**Table of outward shift of the neighbours, maximum shift of a host atom and defect formation energy for point defects in crystals that contain molybdenum**

Below are the outward shift of the neighbours, maximum shift of a host atom and defect formation energy of 9 point defects in crystals that contain molybdenum. None of these numbers are measured. They come from rev-vdW-DF2 calculations done in VASP.

| crystal | crystal structure | defect | mean outward shift of neighbours (Å) | max. shift of a host atom (Å) | defect formation energy (eV) |
|---|---|---|---|---|---|
| WMoO6 | Pm | W-on-Mo antisite, cell of 32 atoms | 0.007 | 0.03 | -0.50 |
| NbWMo2S8 | Pmm2 | W-on-Mo antisite (site 2 of 2), cell of 24 atoms | 0.000 | 0.01 | 0.21 |
| WMoTe2S2 | P-6m2 | Te-on-S antisite, cell of 24 atoms | 0.082 | 0.09 | 1.18 |
| TiMoTe3Se | P3m1 | Mo-on-Ti antisite, cell of 24 atoms | -0.009 | 0.03 | 1.61 |
| Mo4Se3S5 | P3m1 | S vacancy (site 5 of 5), cell of 35 atoms | 0.004 | 0.09 | 3.29 |
| MoAsI | P6_3mc | Mo-on-I antisite, cell of 24 atoms | -0.135 | 0.14 | 3.70 |
| TiMoTe2Se2 | P3m1 | Se-on-Mo antisite, cell of 24 atoms | 0.183 | 0.24 | 3.86 |
| WMoTe4 | P-6m2 | Mo-on-Te antisite (next to 3 Mo), cell of 24 atoms | -0.155 | 0.16 | 4.20 |
| WMoTe3Se | P3m1 | W-on-Te antisite (site 1 of 3), cell of 24 atoms | -0.237 | 0.25 | 4.60 |

The W-on-Te antisite in WMoTe3Se has the largest maximum shift of a host atom, at 0.25 Å, while the W-on-Mo antisite in NbWMo2S8 has the smallest, at 0.01 Å. If you compare maximum shifts of a host atom and defect formation energies, the crystals with the larger maximum shifts of a host atom mostly also have the higher defect formation energies. An example that does not fit is the W-on-Mo antisite in WMoO6 against the W-on-Mo antisite in NbWMo2S8: 0.03 Å against 0.01 Å in maximum shift of a host atom, but -0.50 eV against 0.21 eV in defect formation energy, so the defect formation energy of the W-on-Mo antisite in WMoO6 is lower. The 5 crystals that contain tellurium have a mean maximum shift of a host atom of 0.15 Å, while the rest average 0.07 Å. The energies given are for neutral defects, taking the pure elements as the source and sink of atoms.